Volume per atom, density and bulk modulus of crystals that contain yttrium

Here we present volume per atom, density and bulk modulus for 17 crystals that contain yttrium, all calculated with PET-OMat-S+D3(BJ) in UPET 0.3.1.

```
crystal     structure  volume per atom (Å³)  density (g/cm³)  bulk modulus (GPa)
YSc4Al2N7         R3m                10.797             4.62               204.8
YSc3Al2N6          C2                10.968             4.56               172.6
Y2Sc3AlN6          C2                11.905             4.92               172.0
Y2ScAlN4          R3m                12.019             5.28               183.8
YSc2InN4         P2/m                12.390             5.86               183.9
YSc2InN4         Pmm2                12.409             5.85               182.7
Y2Sc3In2N7        R3m                12.530             6.06               180.0
Y2Sc2InN5         R3m                12.754             5.89               179.2
YScInN3          Cmcm                12.832             6.27               172.3
Y2ScInN4          R3m                13.144             6.22               169.0
Y2InN3          P-3m1                13.791             6.72               164.0
Y3Al3Sb2N8         Pm                14.031             5.20               116.2
LaYV2O8         I-4m2                14.397             4.40               120.0
YScN2             R3m                16.120             4.17               127.2
YScB2S6           R-3                20.081             2.88                74.4
YPS4              I-4                22.283             3.08                29.3
YTaBr2Cl6          P1                29.369             3.63                11.1
```

Crystals with a larger volume per atom tend to have a lower bulk modulus. For Y2Sc3In2N7 and Y2Sc3AlN6 the pattern is reversed: Y2Sc3In2N7 leads in volume per atom (12.530 Å³ against 11.905 Å³), yet its bulk modulus is higher (180.0 GPa against 172.0 GPa). Likewise, YSc2InN4 (P2/m) combines a larger volume per atom than YSc3Al2N6 (12.390 Å³ compared with 10.968 Å³) with a bulk modulus that is higher (183.9 GPa compared with 172.6 GPa). Among these crystals, YSc4Al2N7 has the highest bulk modulus (204.8 GPa) and YTaBr2Cl6 the lowest (11.1 GPa).